Crystals that contain aluminium: mean nearest-neighbour distance, formation energy and density of states near the Fermi level

This entry covers 12 crystals that contain aluminium. Their mean nearest-neighbour distance, formation energy and density of states near the Fermi level come from vdW-DF-C09 calculations run in SIESTA. Unlike the other columns, the mean atomic mass is not computed but simply read off from the formula.

| crystal | mean nearest-neighbour distance (Å) | formation energy (eV/atom) | DOS within 0.2 eV of the Fermi level (states/eV per atom) | mean atomic mass (u) |
|---|---|---|---|---|
| Nb3AlRhMo3 (Pmm2) | 2.58 | -0.16 | 1.210 | 87 |
| Nb3AlPtMo3 (Pmm2) | 2.58 | -0.23 | 1.155 | 99 |
| TiAlRu6 (Pmm2) | 2.61 | -0.18 | 0.973 | 85 |
| TiAlNi6 (Pmm2) | 2.48 | -0.44 | 0.858 | 53 |
| Ti4AlW2Sn (R-3m) | 2.72 | -0.24 | 0.481 | 88 |
| Al2Rh (P4/mmm) | 2.55 | -0.63 | 0.418 | 52 |
| LaAl2Ge2 (P-3m1) | 2.68 | -0.50 | 0.366 | 68 |
| Al3Cu2Rh (P4/mmm) | 2.58 | -0.48 | 0.351 | 52 |
| Al2CuPt (P-6m2) | 2.59 | -0.41 | 0.342 | 78 |
| MnAlCu2 (Heusler) | 2.53 | -0.11 | 0.340 | 52 |
| Zr5AlSiC3 (R3m) | 2.42 | -0.89 | 0.326 | 55 |
| BaAl2SnO6 (P4/mmm) | 2.03 | -2.58 | 0.287 | 41 |

The mean atomic mass mostly rises along with the density of states near the Fermi level. TiAlNi6 does not fit this tendency. Its density of states near the Fermi level is higher than that of Al2CuPt (0.858 states/eV per atom against 0.342 states/eV per atom), yet its mean atomic mass is lower (53 u against 78 u). Likewise, Al2Rh does not follow the pattern relative to Zr5AlSiC3. Its density of states near the Fermi level is higher (0.418 states/eV per atom, compared with 0.326 states/eV per atom for Zr5AlSiC3), and yet its mean atomic mass of 52 u is lower than the value of 55 u for Zr5AlSiC3. The 3 crystals that contain copper have a mean density of states near the Fermi level of 0.344 states/eV per atom, the others one of 0.675 states/eV per atom.